## Data on crystals of three elements: volume per atom and density

The volume per atom and density of the 12 crystals of three elements in the following table are calculated values, obtained with r2SCAN+D3(BJ) as implemented in VASP. The mean atomic mass is fixed by the formula of each crystal and is therefore not a calculated quantity.

| crystal | volume per atom (Å³) | density (g/cm³) | mean atomic mass (u) |
|---|---|---|---|
| Mg2SO4 (P2/c) | 14.922 | 2.30 | 20.67 |
| AlB3N4 (Pmm2) | 10.328 | 2.32 | 14.43 |
| Mg2ZnAs2 (I4/mmm) | 22.632 | 3.87 | 52.77 |
| Mo3SnS8 (P-6m2) | 18.943 | 4.84 | 55.25 |
| NbBrN (Pmn2_1) | 21.314 | 4.85 | 62.27 |
| Al3InN4 (Pm-3m) | 9.493 | 5.51 | 31.47 |
| TiSnSe4 (P2/m) | 24.222 | 5.51 | 80.41 |
| GeSn2Se6 (P-31m) | 25.250 | 5.73 | 87.10 |
| Ga6Te7Se2 (C2/m) | 25.434 | 6.40 | 97.97 |
| BiSb3Te6 (Pm) | 33.687 | 6.60 | 133.99 |
| VW3S8 (Pmm2) | 17.694 | 6.72 | 71.58 |
| W2MoS6 (Cm) | 17.910 | 6.76 | 72.89 |

Among the entries, W2MoS6 has the highest density at 6.76 g/cm³, while Mg2SO4 has the lowest, at 2.30 g/cm³. There is a general tendency for the density to be higher in crystals whose mean atomic mass is higher.

This is not without exceptions. GeSn2Se6, whose mean atomic mass of 87.10 u is higher than that of VW3S8 (71.58 u), has a density of 5.73 g/cm³, which is lower than the 6.72 g/cm³ of VW3S8. The lower density of GeSn2Se6 compared with VW3S8, despite its heavier atoms, follows from the space those atoms occupy: the volume per atom is 25.250 Å³ for GeSn2Se6 and 17.694 Å³ for VW3S8. Since density is mean atomic mass over volume per atom, the extra room outweighs the extra mass.